Calculated surface energy, electron affinity and minimum direct gap of films that contain calcium

This table presents the surface energy, electron affinity and minimum direct gap of 10 films that contain calcium. The values were computed with PBEsol using the unnamed plane-wave code.

| crystal | crystal structure | film | surface energy (J/m²) | electron affinity (eV) | minimum direct gap (eV) |
|---|---|---|---|---|---|
| CaF2(311) | fluorite | 11.4 Å | 1.0 | 1.45 | 5.9 |
| SrCa2F6(10-10) | P-3m1 | 6.8 Å | 0.7 | 1.51 | 6.2 |
| CsCaBr3(10-10) | P6_3/mmc | 6.7 Å | 0.1 | 1.76 | 4.4 |
| Ca2BrCl3(11-20) | P-6m2 | 9.4 Å | 0.1 | 2.00 | 4.1 |
| SrCaSb(100) | I4/mmm | 4.8 Å | 0.6 | 2.24 | 0.4 |
| Ca3CdO4(110) | P4/mmm | 9.5 Å | 0.7 | 2.28 | 2.2 |
| CaPbH4(100) | Pmn2_1 | 5.4 Å | 0.5 | 2.55 | 1.0 |
| Ca2Ge3O8(110) | C2/m | 10.3 Å | 1.0 | 3.40 | 3.1 |
| CaC2(001) | I4/mmm | 6.3 Å | 0.7 | 3.81 | 2.2 |
| CaMg2Sb2(10-11) | P-3m1 | 14.2 Å | 0.8 | 4.07 | 1.0 |

Of all the entries, CaMg2Sb2(10-11) shows the largest electron affinity (4.07 eV) and CaF2(311) the smallest (1.45 eV). As a rule, those crystals whose electron affinity is larger have a minimum direct gap that is smaller. An exception is CaC2(001) compared with SrCaSb(100). Its electron affinity is larger: 3.81 eV versus 2.24 eV. Its minimum direct gap is larger: 2.2 eV versus 0.4 eV.